## Point defects in crystals that contain silicon: calculated substitution energy and density of states near the Fermi level

We calculated the substitution energy and density of states near the Fermi level of 7 point defects in crystals that contain silicon with r2SCAN, using the unnamed code, and collect the results in the table below.

| crystal | crystal structure | defect | substitution energy (eV) | DOS within 0.4 eV of the Fermi level (states/eV per atom) |
|---|---|---|---|---|
| Si3Ge3Sn2C2 | Cm | In-doped, cell of 30 atoms | −0.17 | 0.087 |
| Si4GeC3 | Amm2 | Sn-doped, cell of 32 atoms | 2.33 | 0.101 |
| PtSi | Pnma | Fe-doped, cell of 32 atoms | 0.70 | 0.242 |
| Ti2MoSi6 | C222 | W-doped, cell of 36 atoms | 0.41 | 0.287 |
| LaIrSi3 | I4mm | Pd-doped, cell of 25 atoms | 0.85 | 0.305 |
| NiPt5SiGe3 | Amm2 | Sb-doped, cell of 30 atoms | 0.60 | 0.375 |
| TiTaSi4 | Amm2 | Ge-doped, cell of 30 atoms | 0.47 | 0.393 |

The density of states near the Fermi level does not follow the substitution energy in any clear way across the table. Separating the 3 crystals that contain germanium from the rest gives mean values of the density of states near the Fermi level of 0.188 states/eV per atom and 0.307 states/eV per atom, respectively. The highest density of states near the Fermi level in the table belongs to Ge-doped TiTaSi4 (0.393 states/eV per atom) and the lowest density of states near the Fermi level to In-doped Si3Ge3Sn2C2 (0.087 states/eV per atom).

Each defect is neutral, and its energy is stated for atoms exchanged with the pure elements.